### Point defects in crystals that contain silicon: maximum atomic spin moment and gap between filled and empty levels

8 point defects in crystals that contain silicon, each with its maximum atomic spin moment and gap between filled and empty levels. The numbers come from my PBE+D3(BJ) calculations in VASP. The structures were relaxed beforehand with PBE.

```
crystal,crystal structure,defect,max. spin moment of an atom (μB),gap between filled and empty levels (eV)
Mg2SiO4,spinel,"Ag-doped, cell of 56 atoms",0.380,0.00
SiC,zinc blende,"Si vacancy, cell of 31 atoms",0.216,0.00
SiO2,P6_322,"As-doped, cell of 36 atoms",0.389,0.00
Si3Ge3N8,Cc,"Si vacancy (site 1 of 3), cell of 27 atoms",0.646,0.00
Si2Ge3SnN8,Pm,"Ge vacancy (site 1 of 3), cell of 27 atoms",0.680,0.04
Si5GeN8,Pm,"N vacancy (site 1 of 8), cell of 27 atoms",0.209,0.16
Si3N4,P31c,"S-doped, cell of 28 atoms",0.175,0.56
SiGeO4,C2,4.17% N,0.526,1.17
```

The gap between filled and empty levels and the maximum atomic spin moment show no clear connection here.